## Crystals of space group P-1 that contain oxygen: calculated band gaps

For 6 crystals of space group P-1 that contain oxygen, we calculated the band gaps using PBE as implemented in VASP, and the results are collected here. Unlike the other columns, the mean atomic mass follows from the composition.

```
crystal	band gap (eV)	mean atomic mass (u)
H6C3NO	4.4	6.6
MgO	2.7	20.2
Na3AlO3	2.4	20.6
CdSb2O4	2.1	60.0
Sb2O	0.0	86.5
SnPb2O3	1.2	96.9
```

As a general tendency, the mean atomic mass is lower in crystals whose band gap is larger. The trend does not hold for SnPb2O3 and Sb2O. Although SnPb2O3 has the larger band gap (1.2 eV versus 0.0 eV), its mean atomic mass of 96.9 u is higher than the 86.5 u of Sb2O. H6C3NO shows the largest band gap in the table, at 4.4 eV, while Sb2O shows the smallest, at 0.0 eV.

With PBE, calculated band gaps tend to come out smaller than measured values.